**Transverse speed of sound, elastic constant C11, shear modulus and Poisson's ratio of crystals of space group P3m1**

This table gives calculated transverse speed of sound, elastic constant C11, shear modulus and Poisson's ratio for 10 crystals of space group P3m1. All values come from PET-MAD-S 1.6 calculations that we run in UPET 0.3.1.

| crystal | transverse speed of sound (km/s) | C11 (GPa) | shear modulus (GPa) | Poisson's ratio |
|---|---|---|---|---|
| Cd2HgS3 | 1.5 | 82.5 | 13.4 | 0.39 |
| CdCuS2 | 1.9 | 90.8 | 17.6 | 0.38 |
| Cd4Hg2Te3Se3 | 1.4 | 59.1 | 12.5 | 0.36 |
| Mg4TeSeS2 | 2.5 | 74.3 | 18.1 | 0.33 |
| Ga2In2BiSbP2 | 1.9 | 67.7 | 20.8 | 0.31 |
| Zn2BeSeS2 | 3.0 | 127.5 | 38.4 | 0.28 |
| Al3SbP2 | 3.4 | 118.1 | 36.5 | 0.27 |
| Ga2InSb3 | 2.1 | 81.2 | 24.9 | 0.27 |
| Al3Ga3Sb5As | 2.5 | 98.1 | 30.9 | 0.26 |
| Ti2VCN2 | 5.3 | 459.0 | 154.0 | 0.25 |

The highest shear modulus we find is that of Ti2VCN2, 154.0 GPa, and the lowest shear modulus is that of Cd4Hg2Te3Se3, 12.5 GPa. The transverse speed of sound and the shear modulus mostly rise together: a higher transverse speed of sound usually comes with a higher shear modulus. Mg4TeSeS2 does not follow this trend. Its transverse speed of sound is higher than that of Ga2InSb3 (2.5 km/s against 2.1 km/s), but its shear modulus is lower (18.1 GPa against 24.9 GPa).